### Calculated band gap, mean nearest-neighbour distance and density of crystals of space group P6_3mc

The following table contains calculated values of band gap, mean nearest-neighbour distance and density for 10 crystals of space group P6_3mc. The calculations were carried out in CP2K with optB88-vdW. The mean atomic mass in the table is not a result of the calculations. It follows directly from the formula.

| crystal | band gap (eV) | mean atomic mass (u) | mean nearest-neighbour distance (Å) | density (g/cm³) |
|---|---|---|---|---|
| VAlC2 | 0.7 | 25.5 | 1.915 | 3.580 |
| SnS2 | 0.8 | 60.9 | 2.628 | 4.283 |
| NbAlC2 | 0.5 | 36.0 | 2.032 | 4.491 |
| GaInSe2 | 0.2 | 85.6 | 2.608 | 5.028 |
| TiNbAlC | 0.0 | 44.9 | 2.321 | 5.228 |
| HgS | 0.0 | 116.3 | 2.608 | 7.064 |
| TaAlC2 | 0.9 | 58.0 | 2.026 | 7.325 |
| TaSeS | 0.0 | 97.3 | 2.526 | 7.586 |
| Al2CuIr | 0.0 | 77.4 | 2.519 | 8.548 |
| WSe2 | 1.1 | 113.9 | 2.558 | 8.811 |

Of all crystals in the table, SnS2 has the largest mean nearest-neighbour distance, 2.628 Å, while VAlC2 has the smallest mean nearest-neighbour distance, 1.915 Å. When the crystals are compared in pairs, the one with the higher mean atomic mass usually also has the larger mean nearest-neighbour distance. The trend does not hold everywhere. Compared with SnS2, TaSeS has a higher mean atomic mass (97.3 u against 60.9 u), but its mean nearest-neighbour distance is smaller (2.526 Å against 2.628 Å).